Computed values for crystals of two elements: density of states near the Fermi level, density and mean nearest-neighbour distance

For 13 crystals of two elements we have calculated the density of states near the Fermi level, density and mean nearest-neighbour distance with PBEsol, using GPAW, and the results are collected in the following table. The mean atomic mass in the table is not a result of the calculations. It follows directly from the formula.

| crystal | structure | DOS within 0.2 eV of the Fermi level (states/eV per atom) | density (g/cm³) | mean nearest-neighbour distance (Å) | mean atomic mass (u) |
|---|---|---|---|---|---|
| Si7C | R3 | 0.144 | 2.8 | 2.081 | 26.08 |
| RhO2 | fluorite | 0.465 | 7.8 | 2.109 | 44.97 |
| HfB | Cmcm | 0.552 | 12.3 | 2.199 | 94.65 |
| CrFe3 | P4/mmm | 1.029 | 8.3 | 2.426 | 54.88 |
| Mn3Ir | P6_3/mmc | 1.062 | 13.1 | 2.445 | 89.26 |
| Cu3Te2 | P4mm | 0.382 | 7.9 | 2.604 | 89.17 |
| CuAu2 | P-3m1 | 0.283 | 16.2 | 2.666 | 152.50 |
| VPt8 | I4/mmm | 1.014 | 20.2 | 2.696 | 179.06 |
| W3Mo | Fm-3m | 0.517 | 17.2 | 2.726 | 161.87 |
| TaW3 | Fm-3m | 0.388 | 18.9 | 2.754 | 183.12 |
| InAu2 | I4/mmm | 0.327 | 14.9 | 2.827 | 169.59 |
| GaSb | Cmcm | 0.350 | 7.0 | 2.836 | 95.74 |
| Au2Bi | cubic Laves | 0.229 | 15.8 | 2.980 | 200.97 |

On the whole, the mean atomic mass is higher where the mean nearest-neighbour distance is larger. This is a tendency, not a strict law. One departure from the rule is found in GaSb, whose mean nearest-neighbour distance of 2.836 Å is larger than the 2.696 Å of VPt8, while its mean atomic mass of 95.74 u is lower than the 179.06 u of VPt8. The mean nearest-neighbour distance spans a range from 2.081 Å for Si7C up to 2.980 Å for Au2Bi.